Static permittivity, electronic permittivity and mean nearest-neighbour distance for a set of crystals that contain oxygen

For 12 crystals that contain oxygen, the static permittivity, electronic permittivity and mean nearest-neighbour distance were calculated with r2SCAN+D3(BJ)-ATM, using the unnamed code. The values are given in the table below.

| crystal | structure | static relative permittivity | electronic relative permittivity | mean nearest-neighbour distance (Å) |
|---|---|---|---|---|
| HfSnO4 | F-43m | 3.8 | 2.2 | 1.925 |
| MgZn3O4 | P3m1 | 7.9 | 3.8 | 1.966 |
| LiO | P6_3/mmc | 8.3 | 2.9 | 1.777 |
| CaCO3 | R-3c | 8.6 | 2.6 | 1.499 |
| Mg4SiSnO8 | F-43m | 9.0 | 3.2 | 1.863 |
| La2Si2O7 | P2_1/m | 10.6 | 3.2 | 1.756 |
| SnO2 | Pbcn | 11.6 | 4.2 | 2.031 |
| HfO2 | P2_1/c | 17.5 | 4.5 | 2.072 |
| Nb2O5 | C2/m | 21.9 | 4.7 | 1.854 |
| ZnSiO3 | R3c | 24.8 | 3.7 | 1.814 |
| LiTa2AgO6 | R3 | 52.7 | 5.2 | 1.991 |
| Ba2HfTiO6 | Fm-3m | 75.5 | 5.0 | 2.175 |

The lowest static permittivity is obtained for HfSnO4, with 3.8, and the highest for Ba2HfTiO6, with 75.5. A higher static permittivity tends to go with a higher electronic permittivity in this table. This does not hold for Mg4SiSnO8 and MgZn3O4. The static permittivity of Mg4SiSnO8 is higher (9.0 against 7.9), but its electronic permittivity is lower (3.2 against 3.8).